The table lists the minimum direct gaps of 7 crystals of space group Cmmm that contain oxygen, calculated with vdW-DF-cx in SIESTA 5.4.2. All structures used here had first been relaxed with PBE. The column of mean atomic mass follows from the chemical formula and was not calculated.

| crystal | minimum direct gap (eV) | mean atomic mass (u) |
|---|---|---|
| YSc2Al3O9 | 1.99 | 26.92 |
| GeSnO4 | 0.42 | 42.56 |
| Y3TaO7 | 3.37 | 50.88 |
| Ta2O5 | 2.68 | 63.13 |
| La3TaO7 | 3.66 | 64.52 |
| Ba2SrHf3O9 | 3.77 | 69.45 |
| Lu3TaO7 | 3.02 | 74.35 |

- Of the crystals in the table, Ba2SrHf3O9 has the largest minimum direct gap, 3.77 eV, and GeSnO4 the smallest minimum direct gap, 0.42 eV.
- A higher mean atomic mass is, for the most part, accompanied by a larger minimum direct gap.
- Lu3TaO7 and La3TaO7 depart from this pattern. The mean atomic mass is higher for Lu3TaO7 (74.35 u) than for La3TaO7 (64.52 u), yet the minimum direct gap of Lu3TaO7, at 3.02 eV, is smaller than the 3.66 eV found for La3TaO7.
- Among the crystals, 4 contain tantalum. Their minimum direct gaps average 3.18 eV, those of the others 2.06 eV.